## Mean nearest-neighbour distance, shear modulus and maximum zone-centre phonon frequency without LO shift of crystals that contain silicon

We report here the mean nearest-neighbour distance, shear modulus and maximum zone-centre phonon frequency without LO shift of 11 crystals that contain silicon, as calculated at the PET-OMat-S level in UPET.

```
crystal	structure	mean nearest-neighbour distance (Å)	shear modulus (GPa)	max. phonon at Γ, no LO shift (cm⁻¹)
SrTi2Si2	P-3m1	2.714	16.4	317.08
Co5Si3Ge2	C2/m	2.362	24.4	352.98
VCoSi2	Pmmm	2.504	37.2	397.26
TiNbVSi6	P2	2.529	116.9	408.37
Zr3Ti3SiGe2	P-62m	2.690	68.5	429.13
HfVSi2	Pmn2_1	2.503	95.9	436.01
Si3Ge3PbC	R3m	2.199	29.4	558.13
Hf3Si3N8	R-3m	1.901	134.3	836.17
ZnAl6SiN8	Pm	1.845	119.9	851.24
Si6PbC7	I-4m2	1.928	150.4	869.06
SiC11	Cm	1.568	354.2	1258.16
```

In general, the maximum zone-centre phonon frequency without LO shift tends to be higher where the shear modulus is higher. The comparison of TiNbVSi6 with Si3Ge3PbC runs counter to this trend. Although TiNbVSi6 has the higher shear modulus of the two (116.9 GPa against 29.4 GPa), its maximum zone-centre phonon frequency without LO shift is lower (408.37 cm⁻¹ against 558.13 cm⁻¹). Of the crystals in the table, 3 contain carbon. Their mean shear modulus is 178.0 GPa, whereas the remaining crystals average 76.7 GPa.